# Calculated values: elastic constant C33 and elastic constant C11 of crystals of space group R-3 that contain oxygen

Calculation setup: SevenNet-l3i5, code SevenNet. The table gives elastic constant C33 and elastic constant C11 for 12 crystals of space group R-3 that contain oxygen. Mean atomic mass is fixed by composition and is listed for reference, not as a result.

| crystal | mean atomic mass (u) | C33 (GPa) | C11 (GPa) |
|---|---|---|---|
| La2HgSnO6 | 69.3 | 105 | 161 |
| TaNbAg2O6 | 58.6 | 238 | 255 |
| HfNiO3 | 57.0 | 212 | 283 |
| HfZnIn2O6 | 57.0 | 192 | 230 |
| Sc2SnPbO6 | 51.2 | 192 | 205 |
| Na2TaSbO6 | 44.5 | 239 | 264 |
| Ca2LaRuO6 | 41.6 | 167 | 216 |
| Li2TaNbO6 | 38.4 | 244 | 245 |
| CuGeO3 | 36.8 | 253 | 267 |
| Na2Ca6BiSbO12 | 36.8 | 189 | 121 |
| Li2NbAsO6 | 27.8 | 289 | 302 |
| Li8GeO6 | 14.9 | 166 | 177 |

Of all entries, Li2NbAsO6 has the highest elastic constant C33, at 289 GPa. La2HgSnO6 has the lowest, at 105 GPa. As a rule, elastic constant C11 and elastic constant C33 go up together here: a higher elastic constant C11 mostly comes with a higher elastic constant C33.

HfNiO3 goes against this: its elastic constant C11 is higher than that of Li2TaNbO6 (283 GPa against 245 GPa), yet its elastic constant C33 is lower (212 GPa against 244 GPa). Splitting the table, the 3 crystals that contain niobium average 257 GPa in elastic constant C33, against 191 GPa for all others.